Calculated values (LDA, CP2K) of the elastic constant C44, mean nearest-neighbour distance, band gap and shear modulus for 9 crystals that contain gallium follow.

```
crystal	C44 (GPa)	mean nearest-neighbour distance (Å)	band gap (eV)	shear modulus (GPa)
GaB3P4 (P-43m)	135.13	2.0291	0.34	117.8
GaInN2 (P-4m2)	108.13	2.0053	0.39	76.5
Ga4SbAsP2 (P-42m)	57.32	2.4085	0.25	46.3
AlGa2As3 (I-4m2)	57.03	2.4343	0.87	44.8
AlGa2SbP2 (P3m1)	38.34	2.3844	0.00	41.7
Ga2SeS (P-3m1)	9.07	2.3784	1.13	20.9
GaInSe3 (R32)	13.17	2.5981	0.00	19.6
GaSe (R3m)	9.24	2.4281	0.72	19.2
GaCd2AgSe4 (I-42m)	25.24	2.4829	0.21	18.4
```

Where the elastic constant C44 is higher, the shear modulus is mostly higher too. The tendency fails for GaCd2AgSe4 and Ga2SeS. Although GaCd2AgSe4 has the higher elastic constant C44 (25.24 GPa against 9.07 GPa), its shear modulus is lower (18.4 GPa against 20.9 GPa). Band gaps from LDA are usually smaller than measured ones. Caution: not every crystal here is known to be makeable, and some exist only on paper.